Maximum gap near the Fermi level, maximum atomic spin moment and substitution energy of point defects in crystals that contain phosphorus

The table below lists the maximum gap near the Fermi level, maximum atomic spin moment and substitution energy of 9 point defects in crystals that contain phosphorus, all calculated with r2SCAN in VASP.

| crystal | crystal structure | defect | max. gap near the Fermi level (eV) | max. spin moment of an atom (μB) | substitution energy (eV) |
|---|---|---|---|---|---|
| Mg2InPN4 | Pmn2_1 | Hg-doped, cell of 64 atoms | 1.85 | 0.343 | 3.41 |
| Al2AsP | R3m | Ge-doped, cell of 28 atoms | 1.38 | 0.143 | 2.32 |
| Al5In2As4P3 | R3m | Sn-doped, cell of 42 atoms | 1.22 | 0.205 | 2.74 |
| Al6GaP7 | Cm | Ti-doped, cell of 42 atoms | 1.07 | 0.806 | 0.88 |
| GaP | wurtzite | Ti-doped, cell of 36 atoms | 0.82 | 0.760 | 0.46 |
| Cu2AgPS4 | Pmn2_1 | Br-doped, cell of 32 atoms | 0.80 | 0.187 | 0.85 |
| MgSiP2 | I-42d | Ge-doped, cell of 40 atoms | 0.70 | 0.284 | 2.04 |
| Na3P | P6_3/mmc | Ge-doped, cell of 24 atoms | 0.43 | 0.241 | 2.05 |
| Sr3P4 | Fdd2 | S-doped, cell of 28 atoms | 0.20 | 0.184 | -0.19 |

The largest maximum atomic spin moment in the table belongs to Ti-doped Al6GaP7 (0.806 μB). The smallest maximum atomic spin moment belongs to Ge-doped Al2AsP (0.143 μB). Knowing the maximum atomic spin moment of a crystal in this set tells you little about its maximum gap near the Fermi level.

These are neutral defects, and each energy assumes atoms are exchanged with the pure elements.